Calculated densities of states near the Fermi level of crystals that contain gallium

The table gives densities of states near the Fermi level for 13 crystals that contain gallium, calculated with PBE+D3(BJ) in GPAW 26.7.0. The structures had been relaxed beforehand with PBEsol. The column of mean atomic mass needs no calculation, only the formula.

| crystal | mean atomic mass (u) | DOS within 0.2 eV of the Fermi level (states/eV per atom) |
|---|---|---|
| GaInSb2 (R3m) | 107.02 | 0.02 |
| Ga3SbAsP (P3m1) | 72.80 | 0.02 |
| GaBSb2 (R3m) | 81.01 | 0.05 |
| GaInBiSb (R3m) | 128.82 | 0.09 |
| GaInAsN (P3m1) | 68.37 | 0.11 |
| GaIn2As2N (P3m1) | 77.20 | 0.11 |
| Ga2SbAsP2 (Imm2) | 66.35 | 0.14 |
| Ga2InBi2P (P3m1) | 117.20 | 0.17 |
| GaIn2AsN2 (P3m1) | 67.05 | 0.20 |
| Ga3SbP4 (I-42m) | 56.85 | 0.27 |
| Ca2GaPb (Amm2) | 89.27 | 0.33 |
| Ga5Cd3 (Pmm2) | 85.73 | 0.35 |
| Ga2AuBi3 (P6/mmm) | 160.56 | 0.48 |

The 6 crystals that contain antimony have a mean density of states near the Fermi level of 0.10 states/eV per atom. The others average 0.25 states/eV per atom. The density of states near the Fermi level and the mean atomic mass appear unrelated across this table.